Below we give the elastic constant C33 and density for 6 crystals of space group R3m that contain carbon, as calculated with PET-MAD-S 1.6 in UPET 0.3.1.

```
crystal   C33 (GPa)  density (g/cm³)
Si5GeC4         103             3.43
TiWCO           188            10.09
VGaC2           283             5.00
HfNbC           290            10.37
HfTi3CN3        402             7.60
HfTa2WC4        407            14.33
```

Of all entries, HfTa2WC4 shows the highest elastic constant C33, at 407 GPa, while Si5GeC4 shows the lowest elastic constant C33, at 103 GPa. The elastic constant C33 and the density follow a common trend: where the elastic constant C33 is higher, the density is usually higher too. Compared with TiWCO, VGaC2 has a higher elastic constant C33 (283 GPa against 188 GPa), yet a lower density (5.00 g/cm³ against 10.09 g/cm³), contrary to the trend. With almost equal elastic constant C33, 402 GPa for HfTi3CN3 and 407 GPa for HfTa2WC4, the two crystals still differ clearly in density: 7.60 g/cm³ against 14.33 g/cm³.